## Work function, surface energy and density of states near the Fermi level for films with (001) faces

Set: 12 films with (001) faces. Quantities: work function, surface energy and density of states near the Fermi level. Source: PBEsol calculations in GPAW 26.7.0.

\begin{tabular}{lrrrrr}
\hline
crystal & crystal structure & film & work function (eV) & surface energy (J/m²) & DOS within 0.2 eV of the Fermi level (states/eV per atom) \\
\hline
Al(001) & fcc & 12.0 Å & 4.29 & 1.08 & 0.436 \\
FeGe(001) & P2\_13 & 9.2 Å & 4.48 & 1.73 & 0.982 \\
Ti2C(001) & Fd-3m & 6.4 Å & 3.88 & 2.16 & 0.769 \\
Ta2NbGe6(001) & C222 & 6.8 Å & 4.39 & 2.11 & 0.934 \\
MoGe2(001) & Pnma & 8.5 Å & 4.04 & 2.43 & 0.488 \\
Li9Al4(001) & P-1 & 10.3 Å & 2.90 & 0.76 & 0.308 \\
CoNi(001) & Pmmn & 17.1 Å & 4.35 & 3.50 & 1.183 \\
NiPd2IrGe2(001) & P-4m2 & 12.7 Å & 4.77 & 1.42 & 0.479 \\
Al5Co(001) & P2/m & 13.0 Å & 4.15 & 1.11 & 0.540 \\
NbPSe(001) & Immm & 12.4 Å & 4.95 & 1.18 & 0.416 \\
Li2AgSn2(001) & I4\_1/amd & 14.9 Å & 3.94 & 1.09 & 0.427 \\
NbPt2(001) & Immm & 8.5 Å & 5.28 & 2.59 & 1.102 \\
\hline
\end{tabular}

A higher density of states near the Fermi level usually goes with a higher surface energy in this table. Compare FeGe(001) and MoGe2(001). FeGe(001) has the higher density of states near the Fermi level, 0.982 states/eV per atom against 0.488 states/eV per atom. Its surface energy, 1.73 J/m², is still lower than the 2.43 J/m² of MoGe2(001). The same break in the trend appears for Al(001) and NbPSe(001). The density of states near the Fermi level of Al(001) (0.436 states/eV per atom) is higher than that of NbPSe(001) (0.416 states/eV per atom). Even so, the surface energy of Al(001) (1.08 J/m²) is lower than that of NbPSe(001) (1.18 J/m²). Group 1: the 3 crystals that contain aluminium, mean density of states near the Fermi level 0.428 states/eV per atom. Group 2: all others, mean density of states near the Fermi level 0.753 states/eV per atom.